### Density and volume per atom of crystals of space group P6/mmm

Listed below are 9 crystals of space group P6/mmm together with their density and volume per atom. The values come from PBE calculations performed in VASP 6.6.1. The mean atomic mass requires no calculation beyond the chemical formula of each crystal.

```
crystal,density (g/cm³),volume per atom (Å³),mean atomic mass (u)
Bi2TeO3,8.894,18.47,99
ZnSb2O,5.952,22.66,81
Zr3SeS2,3.757,30.70,69
Ga2PtS4,5.743,19.12,66
BeSe3,4.800,21.27,61
TaC3,6.667,13.51,54
Ga2SnO3,6.488,13.06,51
CoSi4,3.838,14.82,34
Al5H,2.043,18.41,23
```

Among the crystals listed, Zr3SeS2 has the largest volume per atom, at 30.70 Å³, while Ga2SnO3 has the smallest, at 13.06 Å³. Crystals with a larger volume per atom tend to have a higher mean atomic mass as well, although the trend is not without exceptions. A case that does not fit is the comparison of Zr3SeS2 (volume per atom 30.70 Å³, mean atomic mass 69 u) with Bi2TeO3 (volume per atom 18.47 Å³, mean atomic mass 99 u), where the larger volume per atom is accompanied by a lower mean atomic mass. Although their volumes per atom are almost equal, at 18.47 Å³ and 18.41 Å³, Bi2TeO3 and Al5H differ markedly in mean atomic mass: 99 u against 23 u.